We collect here the density of states near the Fermi level and energy above the bulk of 10 sheets that contain sulfur. Each value was computed with PBE+D3(BJ) using GPAW 26.7.0.

```
crystal	form	DOS within 0.2 eV of the Fermi level (states/eV per atom)	energy above the bulk (J/m²)
ScNbS4	3 layers	0.118	0.5
ReWTe2S2	2 layers	0.426	0.6
HfSnSe2S2	2 layers	0.169	0.4
NiPS3	2 layers	0.249	0.4
Hf2Te2SeS	single layer	0.184	0.4
CdSnS3	single layer	0.343	0.5
NbMoSeS3	single layer	0.486	0.6
Nb2SnS6	2 layers	0.238	0.5
VMoS4	2 layers	0.543	0.6
Hf2TaSeS5	single layer	0.299	0.5
```

At 0.543 states/eV per atom, the density of states near the Fermi level of VMoS4 is the highest in the set. At 0.118 states/eV per atom, that of ScNbS4 is the lowest. In most cases, a higher density of states near the Fermi level goes with a higher energy above the bulk. The trend does not hold for NiPS3 relative to ScNbS4. The density of states near the Fermi level is higher for NiPS3 (0.249 states/eV per atom) than for ScNbS4 (0.118 states/eV per atom). The energy above the bulk of NiPS3 (0.4 J/m²) is nonetheless lower than that of ScNbS4 (0.5 J/m²). A mean density of states near the Fermi level of 0.217 states/eV per atom is found for the 3 crystals that contain hafnium. The other crystals give a mean of 0.343 states/eV per atom.